## Crystals that contain antimony: elastic constant C11, effective electron mass and Young's modulus

The table below lists 17 crystals that contain antimony with their elastic constant C11, effective electron mass and Young's modulus, all of them calculated with PBE in the unnamed code.

\begin{tabular}{lrrrr}
\hline
crystal & structure & C11 (GPa) & electron mass (mₑ) & Young's modulus (GPa) \\
\hline
Ca4BiSbO & I4mm & 94.1 & 0.225 & 71.7 \\
Al4SbAsP2 & R3m & 125.9 & 0.344 & 98.5 \\
K4ZnSbAs & R3m & 24.7 & 0.233 & 16.3 \\
KSbS2 & R-3m & 77.2 & 0.248 & 59.6 \\
Li2NbSbO6 & R-3 & 263.3 & 0.696 & 237.7 \\
Al2SbAs & P-4m2 & 107.7 & 0.111 & 84.1 \\
TaFeSb & half-Heusler & 326.2 & 0.350 & 228.4 \\
Li2TaSbO6 & R3 & 251.3 & 0.681 & 242.5 \\
ScPb2SbO6 & P4/mmm & 239.5 & 0.324 & 196.8 \\
Na3LiNb2Sb2O12 & R3 & 250.8 & 0.535 & 206.1 \\
GaPb2SbO6 & P4/mmm & 266.6 & 0.207 & 185.9 \\
Al4In4SbAs3P4 & R3m & 111.6 & 0.074 & 84.3 \\
Al4SbAs2P & P-42m & 99.9 & 0.170 & 95.0 \\
Li2TaSbO6 & R-3 & 271.1 & 0.633 & 249.6 \\
Sr2GaSbO6 & P4/mmm & 282.6 & 0.172 & 219.7 \\
KSbO3 & R-3 & 159.4 & 0.451 & 80.6 \\
K2TaSbO6 & P4/mmm & 366.0 & 0.216 & 283.5 \\
\hline
\end{tabular}

Looking across the table, a higher elastic constant C11 tends to come with a higher Young's modulus. An exception is Sr2GaSbO6: its elastic constant C11 is higher than that of Li2TaSbO6 (R3) (282.6 GPa against 251.3 GPa), yet its Young's modulus is lower (219.7 GPa against 242.5 GPa). K2TaSbO6 comes out with the highest elastic constant C11 in the table, 366.0 GPa, while K4ZnSbAs has the lowest, 24.7 GPa. The 5 crystals that contain arsenic have a mean elastic constant C11 of 94.0 GPa, while the others average 237.3 GPa.